We calculated density of states near the Fermi level and Fermi velocity for 19 crystals that contain titanium. The method was LDA. The program was VASP. The results are listed below. The structures used here come from an earlier relaxation with PBEsol. Unlike the other columns, the mean atomic mass needs no calculation. It is fixed by the formula.

```
crystal	structure	mean atomic mass (u)	DOS within 0.2 eV of the Fermi level (states/eV per atom)	mean Fermi velocity (×10⁵ m/s)
TiAu	CsCl type	122.4	1.729	2.7
TiMoSnC	Pmm2	68.6	1.093	2.3
Ti2GaRh	Pmmm	67.1	1.021	2.8
TiW2	Fmmm	138.5	0.989	4.6
TiAlRu2	Heusler	69.2	0.876	3.4
TiVSiC	R3m	34.7	0.797	2.8
TiTaRu2	P4/mmm	107.7	0.787	3.4
Ti2C	R-3m	35.9	0.608	2.9
TiNbSi2	Cmmm	49.2	0.551	4.2
TiWN2	R-3m	64.9	0.525	6.0
TiCrC2	R-3m	31.0	0.495	2.8
TiCrN2	R-3m	32.0	0.483	3.7
TiNbN2	P-6m2	42.2	0.456	3.7
TiAl3	I4/mmm	32.2	0.445	4.5
ZrTiN2	R-3m	41.8	0.389	6.7
TiGa3	I4/mmm	64.3	0.367	5.4
Ti2CN	P4/mmm	30.4	0.312	6.0
TiRu	CsCl type	74.5	0.265	7.3
TiC	rock salt	29.9	0.152	5.5
```

The Fermi velocities mostly run against the densities of states near the Fermi level. A crystal with a higher density of states near the Fermi level usually has a lower Fermi velocity. TiW2 and TiCrC2 are one exception to this. The density of states near the Fermi level of TiW2 is higher (0.989 states/eV per atom against 0.495 states/eV per atom). Its Fermi velocity is higher (4.6 ×10⁵ m/s against 2.8 ×10⁵ m/s).

TiWN2 and TiAl3 are a further exception. TiWN2 has the higher density of states near the Fermi level, at 0.525 states/eV per atom against 0.445 states/eV per atom. Its Fermi velocity is still higher, at 6.0 ×10⁵ m/s against 4.5 ×10⁵ m/s. The Fermi velocity ranges from 2.3 ×10⁵ m/s for TiMoSnC to 7.3 ×10⁵ m/s for TiRu.